# Data set: Fermi velocity and lattice parameter a of crystals of space group R3m that contain platinum

The data set covers 6 crystals of space group R3m that contain platinum. For each of them the Fermi velocity and lattice parameter a were calculated in VASP with optB88-vdW, and the results are listed in the table.

```
crystal	mean Fermi velocity (×10⁵ m/s)	a (Å)
ZnPtAs2	5.57	4.09
CoCu2Pt	3.64	2.66
NiCu2Pt	3.51	2.67
Cu2PtIr	3.36	2.71
Cu2PtRh	3.27	2.70
CoPtSeO	3.23	3.13
```

The lattice parameter a is largest for ZnPtAs2, with 4.09 Å, and smallest for CoCu2Pt, with 2.66 Å. In this table, the Fermi velocity and the lattice parameter a show no clear relation to each other.